The table lists elastic constant C12, volume per atom and elastic constant C44 for 10 crystals that contain antimony, calculated with MACE-MPA-0 in MACE. The mean atomic mass follows from the chemical formula and is therefore not an output of the calculations.

| crystal | C12 (GPa) | volume per atom (Å³) | C44 (GPa) | mean atomic mass (u) |
|---|---|---|---|---|
| B6Sb (R-3m) | 159.72 | 10.600 | 77.83 | 26.66 |
| Co6PbSb (P4/mmm) | 136.62 | 13.267 | 79.46 | 85.32 |
| Fe3Cu3Sb2 (P-4m2) | 96.28 | 14.231 | 48.64 | 75.21 |
| Pt6PbSb (P4/mmm) | 174.86 | 17.368 | 26.50 | 187.43 |
| GaBSbP (P3m1) | 60.33 | 19.921 | 33.12 | 58.32 |
| BaFe2SbP (I4mm) | 49.17 | 20.318 | 55.72 | 80.35 |
| Nb3Sb2 (R-3m) | 117.47 | 20.885 | 9.53 | 104.45 |
| AlSb2P3 (P-6m2) | 65.39 | 25.554 | 11.48 | 60.57 |
| Al4BiSbAs2 (R3m) | 37.21 | 27.047 | 21.33 | 73.56 |
| AlGa4InSb6 (P3m1) | 34.64 | 30.791 | 21.24 | 95.94 |

In general, where the volume per atom is larger, the elastic constant C44 is lower. BaFe2SbP and Pt6PbSb deviate from this tendency. BaFe2SbP has the larger volume per atom of the two (20.318 Å³ against 17.368 Å³), yet its elastic constant C44 is higher than that of Pt6PbSb (55.72 GPa against 26.50 GPa). Of the crystals in the table, 3 contain aluminium. Their mean elastic constant C44 is 18.02 GPa, compared with 47.26 GPa for the others.